Maximum atomic spin moment and density of states near the Fermi level for a set of point defects in crystals that contain nickel

We calculated the maximum atomic spin moment and density of states near the Fermi level of 9 point defects in crystals that contain nickel. The method was PW91, and the program was SIESTA 5.4.2. The results fill the table below. The crystal structures were relaxed beforehand with a different method, PBE.

<table>
<tr><th>crystal</th><th>crystal structure</th><th>defect</th><th>max. spin moment of an atom (μB)</th><th>DOS within 0.4 eV of the Fermi level (states/eV per atom)</th></tr>
<tr><td>Ni3Pt</td><td>Cu3Au type</td><td>Ag-doped, cell of 32 atoms</td><td>0.702</td><td>1.48</td></tr>
<tr><td>FeNi4Ru3</td><td>R-3m</td><td>25% Co</td><td>2.797</td><td>1.32</td></tr>
<tr><td>MnCoNiPd</td><td>Pmmm</td><td>25% Zn</td><td>3.606</td><td>1.04</td></tr>
<tr><td>Fe2Ni5</td><td>Immm</td><td>10% Co</td><td>2.711</td><td>0.98</td></tr>
<tr><td>Fe3Ni2</td><td>P4/mmm</td><td>25% Pt</td><td>2.776</td><td>0.79</td></tr>
<tr><td>Ni4CuAgSn2</td><td>R-3m</td><td>25% Co, +1.6% biaxial strain in the (0001) plane</td><td>0.984</td><td>0.73</td></tr>
<tr><td>ScNi2Si2</td><td>I4/mmm</td><td>10% Co</td><td>0.387</td><td>0.66</td></tr>
<tr><td>NiS</td><td>rock salt</td><td>Cu-doped, cell of 28 atoms</td><td>0.410</td><td>0.64</td></tr>
<tr><td>Ni3Si</td><td>Cu3Au type</td><td>8.33% Co</td><td>0.510</td><td>0.64</td></tr>
</table>

Similar maximum atomic spin moment does not mean similar density of states near the Fermi level. FeNi4Ru3 with 25% Co and Fe3Ni2 with 25% Pt show this, with a maximum atomic spin moment of 2.797 μB and 2.776 μB but a density of states near the Fermi level of 1.32 states/eV per atom and 0.79 states/eV per atom. The maximum atomic spin moment and the density of states near the Fermi level tend to rise together. Where the maximum atomic spin moment is larger, the density of states near the Fermi level is usually higher too. The tendency does not hold for Fe3Ni2 with 25% Pt and Ag-doped Ni3Pt. With 2.776 μB against 0.702 μB, Fe3Ni2 with 25% Pt has the larger maximum atomic spin moment, but with 0.79 states/eV per atom against 1.48 states/eV per atom, its density of states near the Fermi level is lower.